# Table of crystals of three elements with effective hole mass, minimum direct gap and effective electron mass

Below are effective hole mass, minimum direct gap and effective electron mass for 9 crystals of three elements. All numbers come from our own PBE+D3(BJ) calculations in VASP.

\begin{tabular}{lrrr}
\hline
crystal & hole mass (mₑ) & minimum direct gap (eV) & electron mass (mₑ) \\
\hline
ZnCd3Se4 (I-42m) & 0.2 & 0.68 & 0.138 \\
Hg3SeS2 (C2) & 1.7 & 0.89 & 0.726 \\
SbSeS (C2/m) & 0.4 & 0.91 & 0.246 \\
Mo2Se3S (P-6m2) & 1.1 & 0.92 & 0.670 \\
Ag4I3Cl (P3m1) & 0.6 & 1.10 & 0.235 \\
ZnSn7O8 (Pmm2) & 2.0 & 1.40 & 0.353 \\
ZnSn3O4 (Amm2) & 0.8 & 1.93 & 0.379 \\
CdH2O2 (P-3m1) & 1.2 & 2.04 & 0.314 \\
CsCaBr3 (P6\_3/mmc) & 1.5 & 4.21 & 0.684 \\
\hline
\end{tabular}

- The table shows the effective electron mass mostly following the effective hole mass: larger effective hole mass, larger effective electron mass.
- ZnSn7O8 and Mo2Se3S do not fit the tendency. With the larger effective hole mass (2.0 mₑ against 1.1 mₑ), ZnSn7O8 still has the smaller effective electron mass (0.353 mₑ against 0.670 mₑ).
- Among these crystals, 3 contain sulfur. Their effective electron mass averages 0.547 mₑ, while the rest average 0.351 mₑ.
- Hg3SeS2 has the largest effective electron mass in the table, at 0.726 mₑ, and ZnCd3Se4 the smallest, at 0.138 mₑ.